# Distance to the site's neighbours, density of states near the Fermi level and change in volume per atom for a set of tantalum-doped crystals

The following table gives calculated values of distance to the site's neighbours, density of states near the Fermi level and change in volume per atom for 13 tantalum-doped crystals. All values were obtained with PBEsol in the unnamed code.

```
crystal   crystal structure                      defect  mean distance to neighbours (Å)  DOS within 0.4 eV of the Fermi level (states/eV per atom)  change in volume (%)
Ge                  diamond  Ta-doped, cell of 32 atoms                             2.52                                                        0.2                 0.929
Sc4InN3            P6_3/mmc  Ta-doped, cell of 48 atoms                             2.08                                                        0.3                -0.708
NbAu2                P6/mmm  Ta-doped, cell of 27 atoms                             2.96                                                        0.4                -0.011
W                     Pm-3n  Ta-doped, cell of 32 atoms                             2.83                                                        0.4                 0.365
ZrPd7As2             I4/mmm  Ta-doped, cell of 50 atoms                             2.77                                                        0.4                -0.255
TiAl2                  Cmmm  Ta-doped, cell of 36 atoms                             2.82                                                        0.5                 0.103
TiCrC2                 R-3m  Ta-doped, cell of 28 atoms                             2.15                                                        0.5                 1.335
Zr5Ge3             P6_3/mcm  Ta-doped, cell of 32 atoms                             3.19                                                        0.6                -0.852
Rh3W               P6_3/mmc  Ta-doped, cell of 24 atoms                             2.72                                                        0.7                 0.413
NbIr                 P4/mmm  Ta-doped, cell of 32 atoms                             2.81                                                        0.8                 0.028
Sc2C              CdI2 type  Ta-doped, cell of 27 atoms                             2.09                                                        0.8                -2.094
HfRh3            Cu3Au type  Ta-doped, cell of 32 atoms                             2.72                                                        0.9                -0.490
Zr6In2Co              P-62m  Ta-doped, cell of 27 atoms                             3.14                                                        1.1                -0.907
```

Ta-doped Zr5Ge3 stands at the upper end of the range, with a distance to the site's neighbours of 3.19 Å, and Ta-doped Sc4InN3 at the lower end, with 2.08 Å. Within this set of crystals, the distance to the site's neighbours does not appear to depend on the density of states near the Fermi level in any systematic way. Of the crystals in the table, 3 contain zirconium. Their mean distance to the site's neighbours is 3.03 Å, while that of the remaining crystals is 2.57 Å.